Using VASP 6.6.1 with PBE, the formation energy, net spin moment per atom, density and volume per atom were calculated for 15 crystals that contain vanadium, and the table below gives the values.

| crystal | structure | formation energy (eV/atom) | net moment per atom (μB) | density (g/cm³) | volume per atom (Å³) |
|---|---|---|---|---|---|
| NbVCrN3 | P-62m | −0.89 | 0.2 | 6.539 | 10.068 |
| Nb3VN4 | Pm-3m | −0.99 | 0.1 | 7.687 | 10.415 |
| Ti3VO8 | C2/m | −2.85 | 0.1 | 4.244 | 10.517 |
| NbV3O8 | P2/m | −2.45 | 0.3 | 4.851 | 10.661 |
| VSi4C5 | R3m | −0.13 | 0.1 | 3.456 | 10.730 |
| Ti2NbVO8 | Pmmm | −2.75 | 0.1 | 4.666 | 10.901 |
| HfTiVMoO8 | P2 | −2.64 | 0.2 | 5.559 | 12.478 |
| VBiO3 | P4mm | −1.68 | 0.4 | 8.087 | 12.646 |
| V2NiSnO8 | C2/m | −1.91 | 0.2 | 4.388 | 12.843 |
| VCo2Sn | Heusler | −0.08 | 0.7 | 8.762 | 13.623 |
| VNiPt2Si2 | Pmc2_1 | −0.56 | 0.3 | 10.854 | 14.176 |
| VFe2Sn | Ama2 | 0.03 | 1.0 | 8.050 | 14.509 |
| VPtSi | half-Heusler | −0.46 | 0.3 | 9.243 | 16.416 |
| HfTiV2O8 | Pm | −2.80 | 0.2 | 3.662 | 17.239 |
| NbVS4 | Cmmm | −0.81 | 0.2 | 3.933 | 19.145 |

On the whole, a larger net spin moment per atom goes with a higher density in this table. An exception to the tendency is found in V2NiSnO8 and Nb3VN4, where the net spin moment per atom is larger for V2NiSnO8 (0.2 μB versus 0.1 μB) while the density of V2NiSnO8 is lower (4.388 g/cm³ versus 7.687 g/cm³). As a rule, volumes calculated with PBE are slightly too large, which leads to densities that are slightly too low. Whether all of these crystals can actually be made is not shown by calculations of this kind, and some of them exist only on paper.